Crystals of space group P3m1, with computed shear modulus and elastic constant C13

For 7 crystals of space group P3m1, the shear modulus and elastic constant C13 were calculated with PBEsol, using VASP, and the results are collected in the following table. No calculation is needed for the mean atomic mass, which is determined by the formula of each crystal.

| crystal | mean atomic mass (u) | shear modulus (GPa) | C13 (GPa) |
|---|---|---|---|
| Al3GaIn2N6 | 38.70 | 84 | 100.4 |
| ZnCdO2 | 52.45 | 24 | 97.8 |
| AlGaIn4N6 | 53.34 | 64 | 94.6 |
| TiAlAg | 60.91 | 37 | 67.3 |
| Al2Ga3InP6 | 46.98 | 45 | 39.3 |
| HgCdSe2 | 117.74 | 14 | 37.1 |
| Al3GaIn2Sb6 | 92.57 | 25 | 24.7 |

The shear modulus ranges from 14 GPa for HgCdSe2 to 84 GPa for Al3GaIn2N6. On the whole, a higher shear modulus is accompanied by a lower mean atomic mass, though some exceptions occur. The trend does not hold for TiAlAg and ZnCdO2: although TiAlAg has the higher shear modulus of the two (37 GPa against 24 GPa), its mean atomic mass of 60.91 u is higher than the 52.45 u of ZnCdO2. Averaged over the 4 crystals that contain indium, the shear modulus comes to 54 GPa, against 25 GPa for the crystals that do not.